### Crystals of space group I4/mmm that contain carbon: lattice parameter a and density

This section looks at 10 crystals of space group I4/mmm that contain carbon. For each of them, the lattice parameter a and density were calculated with rSCAN, using VASP.

```
crystal	a (Å)	density (g/cm³)
MgC2	3.601	2.21
CaC2	3.863	2.23
SrC2	4.097	3.25
BaC2	4.386	3.84
YNi2B2C	3.520	6.20
LaNi2B2C	3.781	6.93
GdNi2B2C	3.571	7.87
LuNi2B2C	3.442	8.67
ZrHf2C3	3.291	10.64
ZrTa2C3	3.210	11.62
```

In most cases, a crystal with a higher density has a smaller lattice parameter a. BaC2 and MgC2 go against this tendency. BaC2 has the higher density of the two (3.84 g/cm³ against 2.21 g/cm³), but its lattice parameter a (4.386 Å) is larger than that of MgC2 (3.601 Å).

Of the crystals in the table, BaC2 has the largest lattice parameter a, at 4.386 Å, and ZrTa2C3 has the smallest lattice parameter a, at 3.210 Å. For MgC2 3.601 Å, CaC2 3.863 Å, SrC2 4.097 Å, BaC2 4.386 Å, where only one element is replaced by the next one down its group, the lattice parameter a goes up with each step.